# Exercise: electron affinity, ionisation energy and band gap for a set of films that contain oxygen

Consider the following 7 films that contain oxygen. Their electron affinity, ionisation energy and band gap were calculated using SIESTA at the revPBE level, and the results are given in the table.

| crystal | crystal structure | film | electron affinity (eV) | ionisation energy (eV) | band gap (eV) |
|---|---|---|---|---|---|
| Ta2O5(010) | Pmmn | 6.6 Å | 3.406 | 5.200 | 1.8 |
| YTaO4(100) | I-4m2 | 6.0 Å | 3.550 | 5.235 | 1.7 |
| Ag6SO2(111) | – | 8 Å, S at the surface | 4.457 | 5.393 | 0.9 |
| NaBiO2(001) | C2/c | 4.8 Å | 2.187 | 4.450 | 2.3 |
| HfO2(001) | rutile | 4.8 Å | 1.672 | 4.447 | 2.8 |
| TiSnO4(010) | – | 10 Å, O at the surface | 5.625 | 6.983 | 1.4 |
| TiO2(110) | C2/m | 10.7 Å | 4.369 | 7.094 | 2.7 |

No crystal in the table exceeds the ionisation energy of TiO2(110), which is 7.094 eV, and none falls below that of HfO2(001), which is 4.447 eV. As a general tendency, where the ionisation energy is higher, the electron affinity is larger too. This does not hold for every pair. Although the ionisation energy of TiO2(110) (7.094 eV) is higher than that of Ag6SO2(111) (5.393 eV), the electron affinity of TiO2(110) is smaller: 4.369 eV against 4.457 eV.